For 6 crystals of space group P6_3/m, we calculated the band gaps with LDA, using CP2K. The results are collected in the following table. The crystal structures had been relaxed with PBE before these calculations. The mean atomic mass in the table is not a calculated result. It follows directly from the formula.

```
crystal    band gap (eV)  mean atomic mass (u)
Sc2P3H3O9            4.5                    19
Si3N4                4.0                    20
Ge3N4                1.8                    39
NaMo3S3              0.0                    58
Sn3N4                0.0                    59
Ti3Se4               0.0                    66
```

The band gap decreases step by step through the series Si3N4 4.0 eV, Ge3N4 1.8 eV, Sn3N4 0.0 eV. On the whole, a higher mean atomic mass tends to come with a smaller band gap.